# Computed minimum direct gap, electron affinity and ionisation energy of films that contain selenium

For 13 films that contain selenium we calculated the minimum direct gap, electron affinity and ionisation energy with PBEsol+D3(BJ) in GPAW, and the table collects the results. Before any of this, the structures had already been relaxed with r2SCAN.

| crystal | crystal structure | film | minimum direct gap (eV) | electron affinity (eV) | ionisation energy (eV) |
|---|---|---|---|---|---|
| LiInSe2(010) | Pna2_1 | 8.4 Å | 1.887 | 4.13 | 6.0 |
| CdSe(11-20) | wurtzite | 4.3 Å | 2.340 | 3.59 | 5.9 |
| Zn3SeS2(11-20) | P3m1 | 5.8 Å | 2.255 | 3.65 | 5.9 |
| ZnBeCdSe3(11-20) | P3m1 | 5.9 Å | 1.996 | 3.84 | 5.8 |
| MgBeSe2(11-20) | P3m1 | 11.6 Å | 2.854 | 2.97 | 5.8 |
| ZnSe(10-10) | wurtzite | 7.0 Å | 1.897 | 3.87 | 5.8 |
| ZnCdSe2(11-20) | P3m1 | 10.3 Å | 1.504 | 4.22 | 5.7 |
| Zn2TeSe(11-20) | P3m1 | 6.3 Å | 2.106 | 3.58 | 5.7 |
| ZnHgTeSe(11-20) | P3m1 | 6.5 Å | 1.366 | 4.18 | 5.5 |
| Cd3Te2Se(010) | Imm2 | 6.7 Å | 1.532 | 3.92 | 5.4 |
| Ga2SeS(100) | Pmn2_1 | 9.3 Å | 1.456 | 4.13 | 5.2 |
| MgZnSe2(10-10) | R-3m | 5.5 Å | 1.012 | 4.18 | 5.2 |
| Ag4TeSe(010) | Pc | 8.7 Å | 0.575 | 4.32 | 4.9 |

If you sort by ionisation energy, the minimum direct gap tends to climb along with it. It is a tendency, not a strict rule. Not every pair fits. For LiInSe2(010) the ionisation energy is 6.0 eV and for MgBeSe2(11-20) it is 5.8 eV, so LiInSe2(010) is ahead there. Its minimum direct gap, however, is smaller: 1.887 eV for LiInSe2(010), 2.854 eV for MgBeSe2(11-20). The ionisation energy spans from 4.9 eV for Ag4TeSe(010) up to 6.0 eV for LiInSe2(010). If we split the table, the 4 crystals that contain tellurium average 5.4 eV in ionisation energy, and the others average 5.7 eV.